# Results for crystals of space group Pmma: volume per atom and density of states near the Fermi level

We calculate the volume per atom and density of states near the Fermi level of 8 crystals of space group Pmma with r2SCAN, using VASP, and collect the values in the table below. The mean atomic mass in the table follows from the formula and is not a calculated result.

```
crystal  volume per atom (Å³)  DOS within 0.2 eV of the Fermi level (states/eV per atom)  mean atomic mass (u)
Si3C                    15.42                                                       0.07                 24.07
ZrHfN2                  11.79                                                       0.26                 74.43
ZrWN2                   11.12                                                       0.28                 75.77
BaCuO2                  15.87                                                       0.30                 58.22
SnC                     18.06                                                       0.32                 65.36
Ti2SiGe                 17.51                                                       0.38                 49.11
HfPtSi2                 16.20                                                       0.43                107.44
VMoN2                    9.34                                                       0.48                 43.73
```

In this table, the density of states near the Fermi level and the volume per atom show no clear relation.